For 10 crystals that contain barium, the mean nearest-neighbour distance and effective electron mass were calculated with r2SCAN using VASP. The results are collected in the following table. The mean atomic mass requires no calculation of the crystal, as it is fixed by the chemical formula.

\begin{tabular}{lrrr}
\hline
crystal & mean atomic mass (u) & mean nearest-neighbour distance (Å) & electron mass (mₑ) \\
\hline
Ba3Hf2SnO9 (P-3m1) & 69 & 2.247 & 0.8 \\
Ba2RuBiO6 (Fm-3m) & 68 & 2.203 & 1.7 \\
BaZrGa2O6 (P4/mmm) & 46 & 2.060 & 0.7 \\
BaCaHf2O6 (Fm-3m) & 63 & 2.230 & 0.5 \\
BaLiCuO2 (P-4m2) & 48 & 1.978 & 0.5 \\
BaCaTi2O6 (Amm2) & 37 & 2.039 & 0.7 \\
BaSrSnO4 (Cmc2\_1) & 58 & 2.196 & 0.4 \\
BaScGeF (P4/nmm) & 68 & 2.703 & 2.4 \\
BaSr2Ti2SnO9 (P3m1) & 45 & 2.133 & 1.3 \\
BaAl2SnO6 (R32) & 41 & 1.990 & 0.3 \\
\hline
\end{tabular}

No crystal in the table exceeds the mean nearest-neighbour distance of BaScGeF, which is 2.703 Å, and none falls below that of BaLiCuO2, which is 1.978 Å. There is a general tendency for the mean nearest-neighbour distance to be larger in crystals with a higher mean atomic mass. Not every pair follows the trend, however. BaLiCuO2 has a higher mean atomic mass than BaCaTi2O6, with 48 u compared with 37 u, but its mean nearest-neighbour distance of 1.978 Å is smaller than the 2.039 Å of BaCaTi2O6. Ba3Hf2SnO9 and BaScGeF have nearly the same mean atomic mass (69 u and 68 u), yet their mean nearest-neighbour distances differ clearly, at 2.247 Å and 2.703 Å.